## Crystals of four elements: calculated densities of states near the Fermi level

Calculations with VASP 6.6.1 at the vdW-DF-cx level supply the densities of states near the Fermi level of the 18 crystals of four elements assembled in the table. The geometries entering these calculations stem from an earlier relaxation with PBEsol. The column of mean atomic masses derives from the formulas and not from the calculations.

<table>
<tr><th>crystal</th><th>DOS within 0.2 eV of the Fermi level (states/eV per atom)</th><th>mean atomic mass (u)</th></tr>
<tr><td>MnCr2CoGe2 (P3m1)</td><td>0.881</td><td>60.5</td></tr>
<tr><td>MnFeNi5Pt (P4/mmm)</td><td>0.825</td><td>74.9</td></tr>
<tr><td>Sc2V2CoCu (P4/mmm)</td><td>0.802</td><td>52.4</td></tr>
<tr><td>MnFe2CoGe2 (P3m1)</td><td>0.621</td><td>61.8</td></tr>
<tr><td>SrCaRuO4 (I4mm)</td><td>0.465</td><td>41.8</td></tr>
<tr><td>Ta2NbPO2 (Pm)</td><td>0.382</td><td>86.3</td></tr>
<tr><td>CdSnSbI (Pmmn)</td><td>0.379</td><td>119.9</td></tr>
<tr><td>InCuAgSn (Pm)</td><td>0.338</td><td>101.2</td></tr>
<tr><td>CaNb2PbO6 (P4/mmm)</td><td>0.326</td><td>52.9</td></tr>
<tr><td>InCuTeS (R3m)</td><td>0.282</td><td>84.5</td></tr>
<tr><td>CoPd2PtSi4 (Pm)</td><td>0.276</td><td>72.4</td></tr>
<tr><td>Ta2NbPN2 (Pm)</td><td>0.240</td><td>85.6</td></tr>
<tr><td>Ba2Zr2Te3Se3 (Amm2)</td><td>0.237</td><td>107.7</td></tr>
<tr><td>Ca2Zr2Te3Se3 (Amm2)</td><td>0.194</td><td>88.2</td></tr>
<tr><td>GaAuTeSe (R3m)</td><td>0.190</td><td>118.3</td></tr>
<tr><td>CuAgB2C2 (P-3m1)</td><td>0.166</td><td>36.2</td></tr>
<tr><td>CaGeBN (P4/nmm)</td><td>0.144</td><td>34.4</td></tr>
<tr><td>ZnSi2GeN4 (I-4)</td><td>0.078</td><td>31.3</td></tr>
</table>

Of the crystals in the table, MnCr2CoGe2 has the highest density of states near the Fermi level, at 0.881 states/eV per atom, while ZnSi2GeN4 has the lowest, at 0.078 states/eV per atom. No consistent connection between the mean atomic mass and the density of states near the Fermi level emerges from these data.